## Effective electron mass and effective hole mass across a set of crystals that contain nitrogen

Using FLEUR at the LDA level, we computed the effective electron mass and effective hole mass of 9 crystals that contain nitrogen. The table collects these results. We did not relax the structures again, since they had already been relaxed with r2SCAN. The mean atomic mass in the table is not a result of the calculations. It follows from the formula alone.

```
crystal  structure  mean atomic mass (u)  electron mass (mₑ)  hole mass (mₑ)
NaNbN2        R-3m                  36.0                0.61            0.31
GaInN2        P3m1                  53.1                0.05            0.15
NaSbN2        R-3m                  43.2                0.20            1.73
Ba2NCl        R-3m                  81.0                0.57            1.68
AlN       wurtzite                  20.5                0.31            0.68
ScN       P6_3/mmc                  29.5                0.34            0.34
GaN       wurtzite                  41.9                0.17            0.41
NaTaN2        R-3m                  58.0                0.60            0.34
AlGa5N6         R3                  38.3                0.20            0.48
```

Of the crystals in the table, NaSbN2 has the largest effective hole mass, 1.73 mₑ, and GaInN2 has the smallest, 0.15 mₑ. Knowing the effective hole mass of a crystal here tells us little about its mean atomic mass.